## Electron affinity, band gap and ionisation energy across films with (100) faces that contain oxygen

This brief covers 9 films with (100) faces that contain oxygen. The electron affinity, band gap and ionisation energy in the table come from my LDA calculations in GPAW. All calculations start from structures relaxed with r2SCAN.

```
crystal       crystal structure    film  electron affinity (eV)  band gap (eV)  ionisation energy (eV)
SiO2(100)              P4_12_12   5.0 Å                   2.493           6.11                     8.6
SiGeO4(100)                P2_1   4.3 Å                   4.395           4.22                     8.6
ZrO2(100)              P4_2/mnm   9.7 Å                   3.976           3.85                     7.8
GeO2(100)                rutile   8.9 Å                   6.462           2.18                     8.6
Ga2O3(100)                 C2/m  17.9 Å                   5.171           2.15                     7.3
LiGaO2(100)              Pna2_1   8.1 Å                   4.055           1.94                     6.0
ZrSO(100)                P4/nmm   3.6 Å                   4.823           1.84                     6.7
HfSnO4(100)                Cmmm   6.8 Å                   6.246           1.77                     8.0
CuBiSeO(100)             P4/nmm   3.9 Å                   3.771           0.35                     4.1
```

On the whole, the band gap follows the ionisation energy: a higher ionisation energy mostly comes with a larger band gap. HfSnO4(100) and Ga2O3(100) do not fit the tendency. With 8.0 eV against 7.3 eV, HfSnO4(100) has the higher ionisation energy, while its band gap of 1.77 eV is smaller than the 2.15 eV of Ga2O3(100).